This table covers 6 rhenium-doped crystals. Its columns give the change in volume per atom and distance to the site's neighbours. The numbers come from PBEsol calculations run in Quantum ESPRESSO 7.5.

| crystal | crystal structure | defect | change in volume (%) | mean distance to neighbours (Å) |
|---|---|---|---|---|
| AlRu2Mo | Heusler | Re-doped, cell of 32 atoms | -0.096 | 2.616 |
| MoSi2 | P6_222 | Re-doped, cell of 27 atoms | -0.173 | 2.608 |
| LiTaO3 | R3c | Re-doped, cell of 40 atoms | -0.502 | 2.105 |
| HfO2 | P4_2/nmc | Re-doped, cell of 48 atoms | -1.052 | 2.006 |
| InP | zinc blende | Re-doped, cell of 32 atoms | -1.666 | 2.286 |
| KNbO3 | R3m | Re-doped, cell of 35 atoms | -2.271 | 1.922 |

Now compare the change in volume per atom with the distance to the site's neighbours. Crystals with a larger change in volume per atom mostly have a larger distance to the site's neighbours as well. This is a tendency, not a strict rule. Here is one exception. The change in volume per atom of Re-doped LiTaO3 is -0.502 %, and that of Re-doped InP is -1.666 %. So Re-doped LiTaO3 has the larger change in volume per atom. But the distance to the site's neighbours of Re-doped LiTaO3 is smaller: 2.105 Å, compared with 2.286 Å for Re-doped InP. Which crystal has the largest change in volume per atom? The answer is Re-doped AlRu2Mo, with -0.096 %. The smallest change in volume per atom is found for Re-doped KNbO3, with -2.271 %.